## Poisson's ratio, elastic constant C13, mean nearest-neighbour distance and elastic constant C12 of crystals that contain carbon

Here are 6 crystals that contain carbon, with their Poisson's ratio, elastic constant C13, mean nearest-neighbour distance and elastic constant C12 as calculated with PBEsol using the unnamed code.

| crystal | structure | Poisson's ratio | C13 (GPa) | mean nearest-neighbour distance (Å) | C12 (GPa) |
|---|---|---|---|---|---|
| ZnCN2 | R-3m | 0.38 | 85.6 | 1.464 | 70.56 |
| TiSi5C6 | P3m1 | 0.32 | 76.0 | 1.898 | 112.81 |
| ThAl4C4 | I4/m | 0.24 | 82.4 | 2.059 | 95.92 |
| Hf2NbCN2 | P-3m1 | 0.23 | 191.0 | 2.243 | 146.51 |
| ZrNb3Al2C2 | P3m1 | 0.23 | 108.9 | 2.358 | 91.92 |
| TiTa2VC4 | P4/mmm | 0.21 | 117.3 | 2.167 | 122.44 |

Where the mean nearest-neighbour distance is larger, the Poisson's ratio is mostly lower. The tendency has exceptions, among them ZrNb3Al2C2 and TiTa2VC4. Although the mean nearest-neighbour distance of ZrNb3Al2C2 is larger, at 2.358 Å against 2.167 Å, its Poisson's ratio is higher: 0.23 against 0.21. Looking at mean nearest-neighbour distance alone, ZrNb3Al2C2 leads with 2.358 Å, and ZnCN2 trails with 1.464 Å.